Calculated formation energy, density and volume per atom of crystals that contain copper

In this experiment the formation energy, density and volume per atom of 11 crystals that contain copper were computed with LDA, and VASP was used for all runs. The table collects the results.

| crystal | structure | formation energy (eV/atom) | density (g/cm³) | volume per atom (Å³) |
|---|---|---|---|---|
| Cu3Pd2 | P4/mmm | -0.0964 | 10.9 | 12.30 |
| Al4CuPt | I422 | -0.4772 | 6.8 | 14.97 |
| InCu4Pd | F-43m | -0.1019 | 10.2 | 12.91 |
| NiCu2Sn | P-6m2 | 0.2991 | 8.5 | 14.96 |
| CuAuO | Cmme | -0.2893 | 10.7 | 14.33 |
| InCuI4 | P-3m1 | -0.5663 | 6.4 | 29.79 |
| Cr2Cu6BrClO8 | P4mm | -1.1857 | 5.7 | 11.74 |
| Mg2CuAg3 | R-3m | -0.1045 | 7.2 | 16.85 |
| Ni4Cu5Sn3 | P3m1 | -0.1101 | 9.9 | 12.74 |
| Zn5Cu3O8 | Amm2 | -1.2934 | 6.0 | 11.16 |
| Cu3AuAs2 | P-4m2 | 0.0938 | 10.1 | 14.68 |

In most pairs of crystals, the one with the higher density also has the higher formation energy. The density of CuAuO is higher than that of NiCu2Sn, 10.7 g/cm³ compared with 8.5 g/cm³, and still its formation energy is lower: -0.2893 eV/atom for CuAuO, 0.2991 eV/atom for NiCu2Sn. The highest density in this set belongs to Cu3Pd2 (10.9 g/cm³) and the lowest to Cr2Cu6BrClO8 (5.7 g/cm³).

LDA usually gives volumes slightly smaller than measured, and so densities slightly too high.